# Data on effective hole mass, minimum direct gap and effective electron mass for crystals that contain arsenic

Values of effective hole mass, minimum direct gap and effective electron mass are given for 16 crystals that contain arsenic. All were calculated with WC in SIESTA.

```
crystal      structure  hole mass (mₑ)  minimum direct gap (eV)  electron mass (mₑ)
In6AsP5           C222             0.1                     0.37                0.03
MgSnAs2          I-42d             0.1                     0.41                0.04
MgGeAs2          I-42d             0.1                     0.52                0.05
Ga5As3P2          Imm2             0.1                     0.85                0.05
AlGa2As2P         P3m1             0.1                     0.97                0.06
AlInAs2          I-42d             0.2                     0.81                0.05
AlGa6As3P4         R3m             0.2                     0.96                0.09
Al3Ga2As4P        Imm2             0.2                     1.22                0.11
B5Sb4As            R3m             0.2                     0.86                0.30
Al7Sb2As2P3        R3m             0.3                     0.68                0.34
Al6SbAs5            Cm             0.3                     1.04                0.14
LiBeAs          P4/nmm             0.3                     1.43                0.29
Sr2AsBr           R-3m             0.5                     1.42                0.21
Li4AsH          I4_1/a             0.9                     1.34                0.30
SbAsO4          I4_1/a             1.0                     2.04                0.58
K4CdAs2           R-3m             1.8                     0.81                0.23
```

A larger effective electron mass mostly goes with a larger effective hole mass in this set. An exception is Al7Sb2As2P3: its effective electron mass is larger than that of K4CdAs2 (0.34 mₑ against 0.23 mₑ), but its effective hole mass is smaller (0.3 mₑ against 1.8 mₑ). Across the table, the effective electron mass ranges from 0.03 mₑ for In6AsP5 to 0.58 mₑ for SbAsO4. Among the 4 crystals that contain antimony, the effective electron mass averages 0.34 mₑ. The other crystals average 0.13 mₑ.